## Distance to the site's neighbours, change in volume per atom and density of states near the Fermi level of point defects in crystals that contain chromium

Below are 15 point defects in crystals that contain chromium with their distance to the site's neighbours, change in volume per atom and density of states near the Fermi level. We computed them with PBEsol, using VASP.

| crystal | crystal structure | defect | mean distance to neighbours (Å) | change in volume (%) | DOS within 0.4 eV of the Fermi level (states/eV per atom) |
|---|---|---|---|---|---|
| Hf4CrN5 | I4/m | C-doped, cell of 30 atoms | 2.19 | 0.4 | 0.38 |
| TaNbCr4 | F-43m | Mn-doped, cell of 24 atoms | 2.83 | -1.4 | 0.99 |
| CrO2 | rutile | 12.5% Fe | 1.88 | -0.9 | 0.48 |
| Cr2CuS4 | spinel | Al-doped, cell of 28 atoms | 2.26 | 2.2 | 0.31 |
| Cr2AlC | P6_3/mmc | Sn-doped, cell of 32 atoms | 2.76 | 1.6 | 0.89 |
| Cr2Mo2CN3 | P3m1 | 25% W | 2.14 | 0.4 | 0.52 |
| CrMoC2 | P6_3/mmc | Hf-doped, cell of 32 atoms | 2.26 | 1.5 | 0.40 |
| TiCrC2 | R-3m | Mo-doped, cell of 28 atoms | 2.10 | 1.9 | 0.51 |
| ThCr4Al8 | I4/mmm | 25% Co | 2.59 | -0.4 | 0.70 |
| CrTe | NiAs type | 8.33% I | 2.86 | 1.7 | 0.67 |
| Cr3Si | Pm-3n | 12.5% As | 2.52 | 0.5 | 0.69 |
| Ti2CrCN2 | P-3m1 | S-doped, cell of 24 atoms | 2.31 | 3.6 | 0.40 |
| Cr2Al | I4/mmm | 11.1% Si | 2.68 | -1.1 | 0.76 |
| Cr3NiSb4 | P-3m1 | 6.25% As | 2.51 | -1.7 | 0.69 |
| Cr3Ga | Pm-3n | 25% Ge | 2.53 | -0.1 | 0.68 |

- In density of states near the Fermi level, Al-doped Cr2CuS4 sits at the bottom with 0.31 states/eV per atom. Mn-doped TaNbCr4 sits at the top with 0.99 states/eV per atom.
- A larger distance to the site's neighbours tends to go with a higher density of states near the Fermi level.
- The trend fails for Al-doped Cr2CuS4 and CrO2 with 12.5% Fe. Al-doped Cr2CuS4 has the larger distance to the site's neighbours of the two, 2.26 Å against 1.88 Å. Still, its density of states near the Fermi level is lower, at 0.31 states/eV per atom against 0.48 states/eV per atom.
- Mn-doped TaNbCr4 and CrTe with 8.33% I have nearly the same distance to the site's neighbours (2.83 Å and 2.86 Å). Their density of states near the Fermi level differs clearly: 0.99 states/eV per atom against 0.67 states/eV per atom.
- Crystals that contain aluminium (3 of them) average 0.78 states/eV per atom in density of states near the Fermi level, the rest 0.56 states/eV per atom.